### Films with (010) faces: electron affinity, ionisation energy and band gap

Below are 10 films with (010) faces with their electron affinity, ionisation energy and band gap, all calculated with revPBE using SIESTA. The geometries come from an earlier relaxation with another method, PBEsol.

| crystal | crystal structure | film | electron affinity (eV) | ionisation energy (eV) | band gap (eV) |
|---|---|---|---|---|---|
| Y3AlO6(010) | Cm | 6.9 Å | 1.11 | 4.51 | 3.4 |
| HfTiO4(010) | P2_12_12 | 10.2 Å | 3.54 | 6.46 | 2.9 |
| CsPbI3(010) | Pnma | 9.5 Å | 2.62 | 5.46 | 2.8 |
| Na2LiN3O6(010) | Imm2 | 10.3 Å | 2.55 | 4.93 | 2.4 |
| Li2TiO3(010) | C2/c | 8.6 Å | 4.03 | 6.20 | 2.2 |
| Na2MnCl4(010) | Pbam | 17.6 Å | 2.97 | 5.11 | 2.1 |
| YSc2AlN4(010) | Cm | 6.3 Å | 1.57 | 3.25 | 1.7 |
| Pb5Te3Se2(010) | C2/m | 9.5 Å | 3.49 | 4.36 | 0.9 |
| Ga3SbAs2(010) | Imm2 | 12.3 Å | 3.68 | 4.35 | 0.7 |
| Ag2Te(010) | P2_1/c | 4.4 Å | 3.53 | 3.99 | 0.5 |

Where the ionisation energy is higher, the band gap tends to be larger as well. Compare Li2TiO3(010) and Y3AlO6(010): Li2TiO3(010) has the higher ionisation energy (6.20 eV, 4.51 eV), but the smaller band gap (2.2 eV, 3.4 eV). At 6.46 eV, the ionisation energy of HfTiO4(010) is the highest. At 3.25 eV, that of YSc2AlN4(010) is the lowest.